The table below lists maximum shift of a host atom and outward shift of the neighbours for 10 point defects in crystals that contain yttrium, all calculated with CHGNet 0.3.0 in the chgnet package.

```
crystal     crystal structure                                             defect  max. shift of a host atom (Å)  mean outward shift of neighbours (Å)
YSc4N5                   C2/m         Sc vacancy (site 2 of 2), cell of 29 atoms                            0.2                                   0.2
YSc5N6                   P2/m   Y-on-Sc antisite (site 1 of 3), cell of 24 atoms                            0.1                                   0.1
Y2Sc3N5                  C2/m                 Sc-on-Y antisite, cell of 30 atoms                            0.1                                  −0.1
Y2ScAlN4                P-42m                       Sc vacancy, cell of 31 atoms                            0.5                                   0.5
YWO4                     Cmmm                  W-on-Y antisite, cell of 24 atoms                            0.2                                  −0.1
Y2Sc2InN5                 R3m         Sc vacancy (site 1 of 2), cell of 29 atoms                            0.2                                   0.2
Y2Sc2AlPN4               Imm2          Y vacancy (site 2 of 2), cell of 29 atoms                            0.2                                   0.1
YSc2InN4                 P2/m  In-on-Sc antisite (site 2 of 2), cell of 32 atoms                            0.1                                   0.0
YAl3O6                   C2/m         Al vacancy (6-fold site), cell of 29 atoms                            0.4                                   0.2
YAgF4                    R-3m          F vacancy (1-fold site), cell of 23 atoms                            1.3                                   0.4
```

A larger maximum shift of a host atom goes, on the whole, with a larger outward shift of the neighbours. Against the trend, the W-on-Y antisite in YWO4 combines a larger maximum shift of a host atom than the Y-on-Sc antisite in YSc5N6 (0.2 Å versus 0.1 Å) with a smaller outward shift of the neighbours (−0.1 Å versus 0.1 Å).